# Distance to the site's neighbours and change in volume per atom of selected point defects in crystals that contain silicon

Calculated values of distance to the site's neighbours and change in volume per atom are tabulated for 17 point defects in crystals that contain silicon. The method is LDA and the program CP2K 2026.2.

```
crystal   crystal structure                                                              defect  mean distance to neighbours (Å)  change in volume (%)
Si3Ge2Sn               P3m1  Bi-doped, +1% biaxial strain in the (0001) plane, cell of 24 atoms                            2.663                  0.69
Si11Ge3                  Cm                                          Bi-doped, cell of 28 atoms                            2.641                  2.03
Si3C                  P-4m2                    16.7% P, +1.2% biaxial strain in the (001) plane                            2.248                 -2.66
Si2GeSn                Pmm2                    12.5% B, +1.5% biaxial strain in the (001) plane                            2.183                 -2.71
Si7Ge5                   Cm                                                            7.14% Ga                            2.388                  0.53
SiGe2Pb               P-4m2                                          Bi-doped, cell of 32 atoms                            2.779                  2.40
CoNi3Si8               Cmmm                                                            6.25% Ge                            2.531                  1.08
Si7Ge                 P-42m  P-doped, +2.4% biaxial strain in the (001) plane, cell of 32 atoms                            2.362                 -1.46
SiGe3                  C2/m                                                            8.33% Al                            2.444                  0.67
Si2Ge                    Cm                                                            6.25% Mg                            2.560                  2.15
Si13Ge                   Cm                                          In-doped, cell of 28 atoms                            2.532                  1.95
Si7Ge3                 Imm2                                                            14.3% Ga                            2.394                  1.62
Si3Ge4Sn               Amm2   Ga-doped, −2% biaxial strain in the (001) plane, cell of 32 atoms                            2.391                 -0.59
Si7Sn9                   Cm                                                            5.56% Ga                            2.441                 -1.31
Si5Sn                 P-3m1                                           B-doped, cell of 36 atoms                            2.163                 -2.39
Si5Ge2                 Imm2                                           C-doped, cell of 28 atoms                            1.976                 -4.83
Si                     Cmcm                                          Ni-doped, cell of 36 atoms                            2.230                 -1.15
```

Crystals with a larger change in volume per atom mostly have a larger distance to the site's neighbours as well. Si7Ge5 with 7.14% Ga and Si7Sn9 with 5.56% Ga go against this: Si7Ge5 with 7.14% Ga has the larger change in volume per atom (0.53 % against -1.31 %), yet its distance to the site's neighbours is smaller (2.388 Å against 2.441 Å).